The table lists the maximum shift of a host atom and defect formation energy of 12 indium interstitials, calculated with MACE-MPA-0 in MACE.

| crystal | crystal structure | defect | max. shift of a host atom (Å) | defect formation energy (eV) |
|---|---|---|---|---|
| In2CuO4 | spinel | In interstitial, cell of 29 atoms | 0.957 | −0.87 |
| Ga3InSb4 | P-4m2 | In interstitial, cell of 33 atoms | 2.711 | 1.32 |
| Al2In3Sb2As3 | R3m | In interstitial, cell of 31 atoms | 0.264 | 1.72 |
| Al2GaInSe6 | R3 | In interstitial, cell of 31 atoms | 0.650 | 0.17 |
| InGaZnO4 | R3m | In interstitial, +0.8% biaxial strain in the (0001) plane, cell of 29 atoms | 2.622 | 4.80 |
| GaInCu2O4 | P-3m1 | In interstitial, cell of 33 atoms | 0.530 | 2.97 |
| GaIn2SbAs2 | P3m1 | In interstitial, cell of 25 atoms | 2.434 | 1.68 |
| InAs | zinc blende | In interstitial, cell of 33 atoms | 0.132 | 2.42 |
| InAlN2 | P3m1 | In interstitial, cell of 37 atoms | 1.394 | 7.45 |
| Nb2InC | P6_3/mmc | In interstitial, cell of 33 atoms | 0.928 | 4.85 |
| GaIn3Cd2O8 | R-3m | In interstitial, cell of 29 atoms | 1.910 | 2.96 |
| In5As3P2 | Imm2 | In interstitial, cell of 31 atoms | 0.303 | 2.28 |

The defect formation energy is highest for the In interstitial in InAlN2, at 7.45 eV, and lowest for the In interstitial in In2CuO4, at −0.87 eV. The maximum shift of a host atom does not follow the defect formation energy in any clear way here. The defects carry no charge. Atoms removed or added are exchanged with the pure elements.